Using VASP with mBJ, we calculated the effective electron mass and band gap of 13 crystals of three elements, and the results are collected in the table. Geometries come from an earlier relaxation with PBEsol. Only the formula is needed for the mean atomic mass, so it is not a result of the calculations.

| crystal | structure | electron mass (mₑ) | band gap (eV) | mean atomic mass (u) |
|---|---|---|---|---|
| Hf2CO6 | C222 | 1.570 | 6.652 | 51.66 |
| Zn3SeS2 | I-4m2 | 0.244 | 3.335 | 56.54 |
| Cd2PbS3 | Cc | 0.874 | 2.817 | 88.03 |
| SnSiO4 | C2/m | 0.367 | 3.927 | 35.13 |
| KNbO3 | R3m | 0.846 | 2.929 | 36.00 |
| Na7LiO4 | P-43m | 0.557 | 5.178 | 19.32 |
| CaSb2O6 | P-31m | 0.570 | 4.648 | 42.18 |
| MgCo2O3 | P3m1 | 0.395 | 1.902 | 31.69 |
| Si4SnC5 | Imm2 | 0.330 | 1.657 | 29.11 |
| CdHg2Se3 | Imm2 | 0.071 | 0.638 | 125.08 |
| InAsO4 | P3_121 | 0.517 | 4.849 | 42.29 |
| SnSO | P2_13 | 0.130 | 0.854 | 55.59 |
| BaMg2P2 | P-3m1 | 0.459 | 1.835 | 49.58 |

Sorting by band gap shows a tendency: the larger the band gap, the larger the effective electron mass, with some departures. For Zn3SeS2 (band gap 3.335 eV, effective electron mass 0.244 mₑ) and BaMg2P2 (band gap 1.835 eV, effective electron mass 0.459 mₑ), the tendency fails: the larger band gap belongs to Zn3SeS2, yet its effective electron mass is smaller. Among all entries, Hf2CO6 shows the largest band gap (6.652 eV) and CdHg2Se3 the smallest (0.638 eV).